We calculated the minimum direct gap and effective electron mass for 14 crystals of space group R-3m that contain sulfur, using PBEsol in VASP 6.6.1, and collected the results in the table that follows.

| crystal | minimum direct gap (eV) | electron mass (mₑ) |
|---|---|---|
| NaInS2 | 2.00 | 0.40 |
| Rb2ZnSeSO6 | 4.01 | 0.58 |
| BaPbS2 | 1.70 | 0.27 |
| KLaS2 | 2.76 | 0.66 |
| YTlS2 | 2.32 | 1.04 |
| Rb2PbSeSO6 | 3.16 | 0.47 |
| Rb2CdSeSO6 | 3.54 | 0.64 |
| MgPbS2 | 1.30 | 0.29 |
| BaMgS2 | 2.52 | 0.42 |
| SrZn4S5 | 0.38 | 0.23 |
| LaTaS2O2 | 0.64 | 0.41 |
| PtSn3S8 | 0.97 | 0.49 |
| Cs2ZnS2O6 | 4.20 | 0.52 |
| Sr2SO | 2.68 | 0.44 |

If you run down the column, YTlS2 has the largest effective electron mass at 1.04 mₑ, and SrZn4S5 has the smallest at 0.23 mₑ. The effective electron mass and the minimum direct gap go the same way on the whole, in that the larger the one, the larger the other, as a rule rather than without fail. The tendency does not hold for every pair. YTlS2 has the larger effective electron mass (1.04 mₑ against 0.47 mₑ for Rb2PbSeSO6), yet its minimum direct gap of 2.32 eV is smaller than that of Rb2PbSeSO6, at 3.16 eV. We see the same kind of exception again with KLaS2 and Cs2ZnS2O6. Here KLaS2 has the larger effective electron mass, 0.66 mₑ against 0.52 mₑ for Cs2ZnS2O6, so you might expect its minimum direct gap to follow, but the minimum direct gap of KLaS2 is smaller, at 2.76 eV compared with 4.20 eV. Of the crystals here, 3 contain lead. Their mean effective electron mass is 0.34 mₑ, against 0.53 mₑ for the others.